# Notes on point defects in crystals that contain selenium: outward shift of the neighbours, gap between filled and empty levels, defect formation energy and maximum shift of a host atom

This table gives the outward shift of the neighbours, gap between filled and empty levels, defect formation energy and maximum shift of a host atom of 14 point defects in crystals that contain selenium. The values are results of calculations with r2SCAN+rVV10 in VASP 6.6.1.

```
crystal	crystal structure	defect	mean outward shift of neighbours (Å)	gap between filled and empty levels (eV)	defect formation energy (eV)	max. shift of a host atom (Å)
Mo4Te6SeS	P3m1	S-on-Mo antisite (site 4 of 4), cell of 36 atoms	0.2	0.000	4.510	0.336
WMo3Te6Se2	P3m1	Mo vacancy (site 1 of 3), cell of 35 atoms	0.1	0.000	3.902	0.253
Mo4Te3Se3S2	P3m1	S vacancy (site 2 of 2), cell of 35 atoms	0.1	0.000	3.663	0.189
MoTeSe	P6_3mc	Mo vacancy, cell of 23 atoms	0.0	0.000	4.023	0.135
W3MoTe4Se4	Pm	Te vacancy (site 1 of 4), cell of 23 atoms	-0.1	0.000	2.841	0.131
WMoTe2Se2	P3m1	Te vacancy (next to 3 Mo), cell of 23 atoms	-0.1	0.000	2.599	0.081
WSeS	P-6m2	W-on-S antisite, cell of 24 atoms	-0.1	0.049	6.580	0.079
Mo2TeSe2S	P3m1	S vacancy, cell of 23 atoms	0.0	0.029	3.760	0.075
MoSe2	P6_3/mmc	Mo-on-Se antisite, cell of 24 atoms	-0.1	0.137	3.798	0.064
MoSeS	P-6m2	S vacancy, cell of 23 atoms	0.0	0.107	3.561	0.060
Mo4Te4Se3S	Pm	Se vacancy (site 1 of 3), cell of 23 atoms	0.0	0.026	3.418	0.058
W2TeSe3	P3m1	Se-on-Te antisite (site 1 of 2), cell of 36 atoms	0.0	0.684	-0.957	0.052
W2Mo2Te5Se3	P3m1	W-on-Mo antisite (site 1 of 2), cell of 36 atoms	0.0	0.683	0.545	0.010
WMoSe4	C2/m	Mo-on-W antisite, cell of 24 atoms	0.0	1.022	-0.428	0.007
```

- Crystals with a larger maximum shift of a host atom tend to have a higher defect formation energy as well. The rule is not strict.
- The S vacancy in Mo4Te3Se3S2 is an exception. Its maximum shift of a host atom is larger than that of the W-on-S antisite in WSeS (0.189 Å against 0.079 Å). Yet its defect formation energy, 3.663 eV, is lower than that of the W-on-S antisite in WSeS, 6.580 eV.
- The Te vacancy in W3MoTe4Se4 and the Mo-on-Se antisite in MoSe2 also run against the tendency. With 0.131 Å, the maximum shift of a host atom of the Te vacancy in W3MoTe4Se4 is larger than the 0.064 Å of the Mo-on-Se antisite in MoSe2. The defect formation energy of the Te vacancy in W3MoTe4Se4, at 2.841 eV, is lower than that of the Mo-on-Se antisite in MoSe2, at 3.798 eV.
- The mean defect formation energy is 4.249 eV among the 6 crystals that contain sulfur. It is 2.040 eV among all other entries.

We treat neutral defects only. The energies assume that atoms are exchanged with the pure elements.